Films that contain ruthenium: net spin moment per atom and density of states near the Fermi level

Listed below are 6 films that contain ruthenium together with their net spin moment per atom and density of states near the Fermi level, as obtained from calculations with PBEsol in FLEUR MaX-R8.1. All calculations used structures that had previously been relaxed with PBE.

```
crystal         crystal structure                     film  net moment per atom (μB)  DOS within 0.2 eV of the Fermi level (states/eV per atom)
Co2Ru3(001)                     –  10 Å, Co at the surface                      0.60                                                      1.705
Co3Ru2(111)                     –  10 Å, Ru at the surface                      0.79                                                      1.398
Fe2Ru5(110)                     –   9 Å, Fe at the surface                      0.89                                                      1.392
ZrCrRu2(110)               P4/mmm                    8.9 Å                      0.46                                                      1.291
Al2Fe3Ru3(110)                  –   8 Å, Ru at the surface                      0.92                                                      1.065
Fe5Ru2(001)                     –  10 Å, Ru at the surface                      1.83                                                      1.005
```

As a rule, though not without exceptions, a larger net spin moment per atom is accompanied by a lower density of states near the Fermi level. The trend does not hold for all pairs. The net spin moment per atom of Co3Ru2(111) is larger than that of ZrCrRu2(110) (0.79 μB against 0.46 μB), but its density of states near the Fermi level is higher (1.398 states/eV per atom against 1.291 states/eV per atom). Separating out the 3 crystals that contain iron gives a mean net spin moment per atom of 1.21 μB for this subset and 0.62 μB for the others.